Calculated ionisation energy, mean nearest-neighbour distance and surface energy of films that contain fluorine

Set out below are the ionisation energy, mean nearest-neighbour distance and surface energy of 8 films that contain fluorine. Every value was calculated with SIESTA, using PBEsol+D3(BJ).

| crystal | crystal structure | film | ionisation energy (eV) | mean nearest-neighbour distance (Å) | surface energy (J/m²) |
|---|---|---|---|---|---|
| KSbF6(001) | Fm-3m | 13.6 Å | 9.3 | 2.01 | 0.2 |
| ZnHgF4(100) | Cmmm | 10.5 Å | 7.4 | 2.08 | 0.7 |
| LaAgF4(11-20) | R-3m | 4.1 Å | 6.7 | 2.21 | 0.7 |
| LuOF(0001) | R-3m | 18.6 Å | 6.5 | 2.25 | 1.6 |
| RbLaF4(11-20) | R-3m | 6.2 Å | 6.7 | 2.38 | 0.7 |
| LaOF(0001) | R-3m | 6.7 Å | 5.6 | 2.41 | 1.3 |
| SrF2(111) | fluorite | 16.6 Å | 7.4 | 2.47 | 0.7 |
| RbF(001) | rock salt | 11.2 Å | 5.4 | 2.73 | 0.4 |

Of the crystals in the table, KSbF6(001) has the highest ionisation energy, at 9.3 eV, and RbF(001) the lowest, at 5.4 eV. Taken as a whole, the table shows the mean nearest-neighbour distance decreasing as the ionisation energy increases, albeit not in every case. Compare SrF2(111) with LuOF(0001): the ionisation energy is higher for SrF2(111) (7.4 eV, against 6.5 eV), whereas the mean nearest-neighbour distance is larger (2.47 Å, against 2.25 Å).